**A survey of sheets that contain sulfur by calculated energy above the bulk, mean nearest-neighbour distance and layer spacing**

Listed below are 12 sheets that contain sulfur, each with its energy above the bulk, mean nearest-neighbour distance and layer spacing as calculated with SevenNet-0+D3(BJ) in SevenNet 0.13.0.

```
crystal      form  energy above the bulk (J/m²)  mean nearest-neighbour distance (Å)  layer spacing (Å)
PtS2     3 layers                          0.62                                 2.39             4.7526
ZrS2     2 layers                          0.43                                 2.57             5.6868
HfS2     2 layers                          0.44                                 2.54             5.7472
SnS2     4 layers                          0.30                                 2.58             5.8442
HfSeS    2 layers                          0.45                                 2.58             5.8602
MoS2     4 layers                          0.51                                 2.40             5.9464
GaS      3 layers                          0.29                                 2.34             7.8177
Ga2SeS   2 layers                          0.31                                 2.41             7.8252
Ga4SeS3  3 layers                          0.30                                 2.36             7.9023
GaInSeS  3 layers                          0.30                                 2.50             8.0777
In2SeS   3 layers                          0.31                                 2.60             8.2044
BiSbS3   2 layers                          0.38                                 2.65             9.0929
```

At the top of the range in mean nearest-neighbour distance stands BiSbS3 with 2.65 Å, while GaS, with 2.34 Å, sits at the bottom. In this table the mean nearest-neighbour distance and the layer spacing show no clear relation.